**Elastic constant C12 and elastic constant C13 of crystals of space group P3m1**

Here are 15 crystals of space group P3m1 with their elastic constant C12 and elastic constant C13. The values were calculated with PET-OMAD-S+D3(BJ), using UPET 0.3.1.

| crystal | C12 (GPa) | C13 (GPa) |
|---|---|---|
| W4Te3Se5 | 35.8 | 24.45 |
| AlGa2Sb3 | 36.3 | 29.86 |
| In2SbP | 42.9 | 33.01 |
| AlGa2As3 | 45.8 | 36.98 |
| YAgSe2 | 49.6 | 52.69 |
| MgBeHgS3 | 51.1 | 50.98 |
| W2Mo2TeSe6S | 55.8 | 25.91 |
| AlGa2P3 | 56.3 | 46.29 |
| Cd4SeS3 | 56.4 | 47.17 |
| Zn2PCl | 59.0 | 15.47 |
| Zn4SeS3 | 61.6 | 46.57 |
| GaInAsN | 72.5 | 61.76 |
| AlGaIn4N6 | 112.5 | 100.45 |
| AlGa2N3 | 124.0 | 92.56 |
| Sc5In3N8 | 160.9 | 95.46 |

The elastic constant C12 and the elastic constant C13 mostly move together in this table, with a higher elastic constant C12 usually meaning a higher elastic constant C13. Compare Zn2PCl with AlGa2As3: the elastic constant C12 is 59.0 GPa for Zn2PCl and 45.8 GPa for AlGa2As3, so Zn2PCl has the higher elastic constant C12. Even so, its elastic constant C13 of 15.47 GPa is lower than the 36.98 GPa of AlGa2As3. Likewise, AlGa2P3 has a higher elastic constant C12 than YAgSe2 (56.3 GPa and 49.6 GPa), but the elastic constant C13 of AlGa2P3 is lower than that of YAgSe2, with 46.29 GPa against 52.69 GPa. Averaged over the 4 crystals that contain nitrogen, the elastic constant C12 is 117.5 GPa. For the remaining crystals the mean is 50.1 GPa. Of the crystals in the table, Sc5In3N8 has the highest elastic constant C12 (160.9 GPa) and W4Te3Se5 the lowest elastic constant C12 (35.8 GPa).